## Screening of crystals of space group C2/m that contain oxygen by maximum atomic spin moments

Using VASP 6.6.1 with r2SCAN, we computed the maximum atomic spin moments for a set of 15 crystals of space group C2/m that contain oxygen, listed in the table that follows. All calculations start from structures relaxed earlier with PBE+U. The column with the mean atomic mass needs no calculation, since it follows from the chemical formula.

| crystal | mean atomic mass (u) | max. spin moment of an atom (μB) |
|---|---|---|
| K2Cr2Bi2O7 | 54.8 | 2.7 |
| VMn3Sn2O8 | 41.5 | 4.5 |
| Fe7PbO12 | 39.5 | 4.0 |
| SrMn2NiO6 | 35.2 | 3.3 |
| CsKCr4O9 | 34.9 | 2.7 |
| Cr4Ru2O11 | 34.5 | 2.7 |
| KFe2O3 | 33.1 | 4.1 |
| Rb2V6O13 | 32.6 | 1.2 |
| VMn5O8 | 32.4 | 4.5 |
| Na3Mn2PdO6 | 31.8 | 4.1 |
| MnZn3P2O9 | 30.5 | 4.6 |
| MnCr4O10 | 28.2 | 3.3 |
| Li3FeNi4O8 | 27.5 | 4.0 |
| Na2Mn2O3F2 | 26.9 | 3.8 |
| Li4ScMn3O8 | 22.8 | 3.7 |

The maximum atomic spin moment does not follow the mean atomic mass in any obvious way here.